For each of 10 sheets that contain tellurium, the table gives the electron affinity and mean nearest-neighbour distance as calculated with r2SCAN in GPAW 26.7.0.

```
crystal         electron affinity (eV)  mean nearest-neighbour distance (Å)
Bi2Te2Se                          4.53                                3.057
SnTe2                             5.37                                2.950
BiAsTe2Se                         4.60                                2.836
HfTeSe                            4.71                                2.747
AsTeCl                            3.94                                2.740
Pt2SnTe6                          4.40                                2.714
GaInTe2                           3.85                                2.686
Pt2SnTe4S2                        4.27                                2.553
Al2GaIn3Te2Se4                    3.94                                2.533
Pt2SnTe2Se2S2                     4.34                                2.508
```

Of the crystals in the table, SnTe2 has the largest electron affinity, at 5.37 eV, and GaInTe2 has the smallest electron affinity, at 3.85 eV. Crystals with a larger mean nearest-neighbour distance mostly have a larger electron affinity as well. The tendency does not hold for GaInTe2 and Pt2SnTe2Se2S2. With 2.686 Å against 2.508 Å, GaInTe2 has the larger mean nearest-neighbour distance, but its electron affinity, 3.85 eV, is smaller than that of Pt2SnTe2Se2S2, 4.34 eV. Bi2Te2Se and HfTeSe likewise do not follow the tendency. With 3.057 Å against 2.747 Å, Bi2Te2Se has the larger mean nearest-neighbour distance, while its electron affinity, 4.53 eV, is smaller than the 4.71 eV of HfTeSe.